Films with (11-20) faces: surface energy and band gap

Listed here are 15 films with (11-20) faces together with their surface energy and band gap. The calculations used PBE as implemented in VASP 6.6.1.

| crystal | crystal structure | film | surface energy (J/m²) | band gap (eV) |
|---|---|---|---|---|
| CaClF(11-20) | P6_3/mmc | 5.9 Å | 0.508 | 4.819 |
| LiGaS2(11-20) | R3m | 3.6 Å | 0.004 | 3.218 |
| NaYS2(11-20) | R-3m | 4.0 Å | 0.631 | 3.122 |
| Al4GaSbAs4(11-20) | R3m | 4.1 Å | 0.483 | 1.746 |
| SrCd2Sb2(11-20) | P-3m1 | 4.8 Å | 0.392 | 1.295 |
| Al3GaPN3(11-20) | P3m1 | 8.2 Å | 0.795 | 1.036 |
| AlIn4P5(11-20) | R3m | 6.2 Å | 0.647 | 0.752 |
| Bi(11-20) | R-3m | 11.4 Å | 0.350 | 0.000 |
| TaWN2(11-20) | P-6m2 | 5.8 Å | 2.165 | 0.000 |
| TaC(11-20) | P6_3mc | 3.4 Å | 2.127 | 0.000 |
| GeSiC2(11-20) | R3m | 7.9 Å | 1.809 | 0.000 |
| VNiF(11-20) | R3m | 3.9 Å | 1.262 | 0.000 |
| CaGa2As2(11-20) | R-3m | 6.1 Å | 0.737 | 0.000 |
| TaFeN2(11-20) | P-6m2 | 7.4 Å | 1.625 | 0.000 |
| AlWCN(11-20) | P3m1 | 6.2 Å | 1.652 | 0.000 |

Of all entries, TaWN2(11-20) has the highest surface energy (2.165 J/m²) and LiGaS2(11-20) the lowest (0.004 J/m²). On the whole, band gap runs against surface energy: where the surface energy is higher, the band gap tends to be smaller. Al3GaPN3(11-20) and Bi(11-20) go against this: Al3GaPN3(11-20) has the higher surface energy of the two (0.795 J/m² against 0.350 J/m²), yet its band gap is larger, 1.036 eV against 0.000 eV. The mean surface energy is 1.972 J/m² among the 3 crystals that contain tantalum and 0.772 J/m² among the others.